Calculated elastic constant C44, shear modulus and elastic constant C12 for crystals of two elements

Here are elastic constant C44, shear modulus and elastic constant C12 for 10 crystals of two elements. Every value was calculated with vdW-DF2, using SIESTA.

| crystal | structure | C44 (GPa) | shear modulus (GPa) | C12 (GPa) |
|---|---|---|---|---|
| CsCl | rock salt | 6.1 | 10.7 | 7.61 |
| Li3Au | Fm-3m | 26.9 | 13.0 | 34.36 |
| ScN | rock salt | 157.8 | 139.8 | 98.71 |
| Li3Ag | Fm-3m | 24.5 | 9.0 | 30.91 |
| CaTe | zinc blende | 5.7 | 2.6 | 28.51 |
| RbCl | rock salt | 7.3 | 11.9 | 7.51 |
| AlN | rock salt | 289.9 | 179.5 | 151.39 |
| Li3Zn | Fm-3m | 16.9 | 8.0 | 22.80 |
| NaCl | rock salt | 14.9 | 18.1 | 13.51 |
| KCl | rock salt | 7.5 | 12.0 | 7.53 |

The highest shear modulus in the table belongs to AlN at 179.5 GPa, and the lowest to CaTe at 2.6 GPa. There is a tendency for shear modulus and elastic constant C44 to rise together: where the shear modulus is higher, the elastic constant C44 is usually higher too.

RbCl goes against this: its shear modulus is higher than that of Li3Zn (11.9 GPa against 8.0 GPa), yet its elastic constant C44 is lower, 7.3 GPa against 16.9 GPa. KCl and Li3Ag break the pattern as well. The shear modulus of KCl is higher, at 12.0 GPa compared with 9.0 GPa, but its elastic constant C44 (7.5 GPa) is lower than that of Li3Ag (24.5 GPa). Going down the group in NaCl 18.1 GPa, KCl 12.0 GPa, RbCl 11.9 GPa, CsCl 10.7 GPa, the shear modulus falls at every step.